# Calculated effective electron mass and effective hole mass of crystals that contain carbon

We calculated the effective electron mass and effective hole mass of 9 crystals that contain carbon with PBE. The calculations were run in FLEUR MaX-R8.1. The results are in the table. The mean atomic mass is not a calculated result. It follows from the formula.

| crystal | structure | electron mass (mₑ) | mean atomic mass (u) | hole mass (mₑ) |
|---|---|---|---|---|
| TiSiC2 | R3m | 0.812 | 24.99 | 1.4 |
| Al4C3 | R-3m | 0.346 | 20.57 | 0.7 |
| TiSiC2 | P6_3mc | 0.372 | 24.99 | 0.7 |
| Si3SnC4 | P-43m | 0.569 | 31.38 | 0.6 |
| SiSn3C4 | P-43m | 2.342 | 54.03 | 0.5 |
| SiSnC2 | P6_3mc | 0.318 | 42.70 | 0.5 |
| HfSiC2 | P6_3mc | 0.330 | 57.65 | 0.4 |
| GeSnC2 | P6_3mc | 0.147 | 53.84 | 0.3 |
| ZrSiC2 | P6_3mc | 0.231 | 35.83 | 0.2 |

In the table, the effective electron mass ranges from 0.147 mₑ for GeSnC2 to 2.342 mₑ for SiSn3C4. So SiSn3C4 has the largest effective electron mass and GeSnC2 the smallest effective electron mass. There is a trend in the table. Crystals with a larger effective hole mass tend to have a larger effective electron mass. Al4C3 and SiSn3C4 go against this trend. The effective hole mass of Al4C3 is larger (0.7 mₑ against 0.5 mₑ). But its effective electron mass is smaller (0.346 mₑ against 2.342 mₑ). We can follow one element down its group: TiSiC2 (P6_3mc) 0.372 mₑ, ZrSiC2 0.231 mₑ, HfSiC2 0.330 mₑ. The effective electron mass does not follow a single direction.